Calculated with PBE in the unnamed plane-wave code, the shear modulus, lattice parameter c and lattice parameter b of 7 crystals of space group Pbam are summarized in the following table.

```
crystal  shear modulus (GPa)  c (Å)    b (Å)
Nb2O5                   20.1   3.59  12.1338
Ta2O5                   23.7   3.61  12.0436
HfCd2O4                 42.5   3.24  10.4865
TiCd2O4                 44.7   3.08  10.1875
Ca2PbO4                 51.6   3.42   9.9210
Ca2SnO4                 62.4   3.30   9.8255
Mg2SnO4                 76.8   3.11   9.9387
```

Among the crystals listed, the highest shear modulus is found for Mg2SnO4, at 76.8 GPa, while Nb2O5 has the lowest, at 20.1 GPa. With few exceptions, the shear modulus is lower where the lattice parameter b is larger.

One departure from this trend involves Mg2SnO4 and Ca2PbO4: although the lattice parameter b of Mg2SnO4 is larger (9.9387 Å versus 9.9210 Å), its shear modulus, 76.8 GPa, is higher than that of Ca2PbO4, 51.6 GPa. The lattice parameter b hardly distinguishes Ca2PbO4 (9.9210 Å) from Mg2SnO4 (9.9387 Å), but the shear modulus does, at 51.6 GPa and 76.8 GPa.